Below, 14 films that contain titanium with their work function and density of states near the Fermi level, each value calculated at the r2SCAN level in VASP. Structures were not relaxed at this level but taken from a PBE relaxation.

```
crystal,crystal structure,film,work function (eV),DOS within 0.2 eV of the Fermi level (states/eV per atom)
Ti3CN2(10-10),P-3m1,10.5 Å,3.933,0.357
TiWC2(10-10),R-3m,4.4 Å,4.579,0.382
ZrTiC2(11-20),R-3m,4.8 Å,3.695,0.444
TiNiSi2(100),Pmn2_1,9.5 Å,4.356,0.445
HfTi4N5(001),I4/m,6.5 Å,2.697,0.451
HfTiSiC(010),Pmc2_1,9.6 Å,4.009,0.451
Ti4C3N(11-20),R-3m,6.1 Å,3.444,0.452
TiTaAl4(010),Amm2,7.9 Å,4.376,0.460
TiSi2(100),Fddd,6.0 Å,4.014,0.608
TiMoSi2(100),–,"8 Å, Ti at the surface",4.321,0.664
Ti2SnC(11-20),P6_3/mmc,6.3 Å,3.606,0.789
TiCu(100),P4/nmm,4.7 Å,3.671,1.067
TiPd(100),Pmma,11.5 Å,4.161,1.284
TiMo2(010),Fmmm,4.6 Å,4.529,1.483
```

There is no discernible trend of work function with density of states near the Fermi level among these entries. Density of states near the Fermi level ranges from 0.357 states/eV per atom for Ti3CN2(10-10) to 1.483 states/eV per atom for TiMo2(010).

Mean density of states near the Fermi level: 0.479 states/eV per atom for the 6 crystals that contain carbon, 0.808 states/eV per atom for the remaining ones. With density of states near the Fermi level at 0.444 states/eV per atom and 0.451 states/eV per atom, ZrTiC2(11-20) and HfTi4N5(001) are almost equal there, yet their work function differs: 3.695 eV against 2.697 eV.